## Calculated band gaps for crystals that contain yttrium

Below are the band gaps of 10 crystals that contain yttrium. They were calculated with GPAW, using HSE06@PBE. These calculations started from structures that had already been relaxed with PBEsol. The mean atomic mass was not a result of the calculations. It followed directly from the formula.

| crystal | structure | mean atomic mass (u) | band gap (eV) |
|---|---|---|---|
| Sr2YTaO6 | I4/m | 54.11 | 5.764 |
| LaYTaNbO8 | C2 | 52.47 | 5.686 |
| Cs2YAgCl6 | Fm-3m | 67.53 | 5.518 |
| YSb5O12 | R-3m | 49.43 | 4.465 |
| Y3TaO7 | Cmme | 50.88 | 3.624 |
| YIn3O6 | R3 | 52.94 | 3.486 |
| YBi2O4F | P4/mmm | 73.73 | 2.312 |
| Na2YSe2F | Cmmm | 51.97 | 2.091 |
| YIn2N3 | P-3m1 | 60.09 | 1.893 |
| CsKY2Cd2N4 | I-42m | 63.07 | 1.071 |

The calculated band gap was largest for Sr2YTaO6 (5.764 eV) and smallest for CsKY2Cd2N4 (1.071 eV). The band gap showed no clear dependence on mean atomic mass across the table. Averaged over the 3 crystals that contain tantalum, the band gap was 5.025 eV. For the remaining crystals the mean was 2.977 eV. Although LaYTaNbO8 and Na2YSe2F were nearly matched in mean atomic mass (52.47 u against 51.97 u), the band gap came out at 5.686 eV for LaYTaNbO8 and 2.091 eV for Na2YSe2F.